## Films that contain zinc: surface energy and mean nearest-neighbour distance

For 13 films that contain zinc, the surface energy and mean nearest-neighbour distance given below were calculated with MACE-MPA-0 using MACE 0.3.16.

| crystal | crystal structure | film | surface energy (J/m²) | mean nearest-neighbour distance (Å) |
|---|---|---|---|---|
| ZnBi(010) | Pbca | 8.1 Å | 0.14 | 2.709 |
| SrZn2Si2(010) | Imm2 | 6.6 Å | 0.64 | 2.659 |
| ZnTe(110) | zinc blende | 4.4 Å | 0.17 | 2.612 |
| ZnCoRuGe(110) | F-43m | 6.2 Å | 1.43 | 2.505 |
| ZnSnP2(110) | I-42d | 7.9 Å | 0.67 | 2.419 |
| ZnHgSeS(11-20) | R3m | 6.2 Å | 0.25 | 2.407 |
| Zn5TeSe2S2(100) | Imm2 | 6.0 Å | 0.32 | 2.392 |
| CdZnS2(110) | I-42d | 4.0 Å | 0.29 | 2.338 |
| MgZn4S5(100) | I-4 | 8.6 Å | 0.84 | 2.251 |
| ZnCd3O4(010) | C2/m | 8.2 Å | 1.05 | 2.179 |
| Zn2SO(110) | P4/mmm | 9.5 Å | -0.21 | 2.168 |
| Zn2CdO3(110) | I4/mmm | 6.7 Å | 0.42 | 2.143 |
| MgZn2Cd3O6(10-10) | P31m | 5.1 Å | 0.68 | 1.987 |

No consistent connection between surface energy and mean nearest-neighbour distance appears in the table. Of the crystals listed, ZnCoRuGe(110) has the highest surface energy (1.43 J/m²) and Zn2SO(110) the lowest surface energy (-0.21 J/m²).